## Crystals of space group Pmc2_1 that contain nitrogen: volume per atom and lattice parameter c

The following table covers 12 crystals of space group Pmc2_1 that contain nitrogen and gives their volume per atom and lattice parameter c as calculated with PET-OMAD-S in UPET 0.3.1.

```
crystal    volume per atom (Å³)   c (Å)
AlBN2                       8.0  4.5533
GaAlN2                     10.9  5.0930
Ga3AlN4                    11.2  5.1435
Zn3MoN4                    12.3  5.3578
TaNbN2                     12.7  5.6595
InAlN2                     12.8  5.3823
SiGeSn2N4                  13.2  4.9954
GaInN2                     13.3  5.4586
ScInN2                     14.8  5.4943
AlGaPN                     15.0  5.6993
AlTlPN                     18.0  5.8927
GaInSbN                    20.9  6.1756
```

At 6.1756 Å, the lattice parameter c of GaInSbN is the largest in the set. AlBN2 has the smallest, 4.5533 Å. A larger volume per atom usually goes with a larger lattice parameter c in this set. The trend fails for SiGeSn2N4 against Zn3MoN4: SiGeSn2N4 leads in volume per atom (13.2 Å³ against 12.3 Å³), but its lattice parameter c is smaller (4.9954 Å against 5.3578 Å).